**Point defects in crystals that contain sulfur, change in volume per atom, distance to the site's neighbours, substitution energy and maximum gap near the Fermi level**

The table below lists 7 point defects in crystals that contain sulfur with their change in volume per atom, distance to the site's neighbours, substitution energy and maximum gap near the Fermi level. All values were calculated with HSE06+D3(BJ) in the unnamed plane-wave code.

| crystal | crystal structure | defect | change in volume (%) | mean distance to neighbours (Å) | substitution energy (eV) | max. gap near the Fermi level (eV) |
|---|---|---|---|---|---|---|
| HfS3 | P2_1/m | Sb-doped, cell of 32 atoms | 2.0 | 2.842 | 4.11 | 0.55 |
| SnS2 | P6_3mc | Cd-doped, cell of 54 atoms | -0.2 | 2.589 | 2.77 | 1.17 |
| GeS2 | P4_2/nmc | Br-doped, cell of 24 atoms | 3.2 | 2.534 | 1.43 | 1.65 |
| Hf2PtS6 | P-3m1 | I-doped, cell of 36 atoms | 1.7 | 2.888 | 1.08 | 0.89 |
| TiS2 | CdI2 type | Se-doped, cell of 27 atoms | 1.0 | 2.517 | 0.49 | 0.38 |
| Zn2In2S5 | R3m | Cd-doped, cell of 36 atoms | 1.1 | 2.490 | 0.43 | 1.21 |
| NbS3 | P-1 | Ta-doped, cell of 32 atoms | -0.1 | 2.518 | 0.14 | 0.96 |

Crystals with a higher substitution energy mostly have a larger distance to the site's neighbours as well. An exception: Cd-doped SnS2 has a substitution energy of 2.77 eV and I-doped Hf2PtS6 one of 1.08 eV, so the substitution energy of Cd-doped SnS2 is higher. Even so, the distance to the site's neighbours of Cd-doped SnS2 (2.589 Å) is smaller than that of I-doped Hf2PtS6 (2.888 Å). Looking at the substitution energy column, the values range from 0.14 eV for Ta-doped NbS3 up to 4.11 eV for Sb-doped HfS3. The defects are neutral, and their energies are given for atoms exchanged with the pure elements.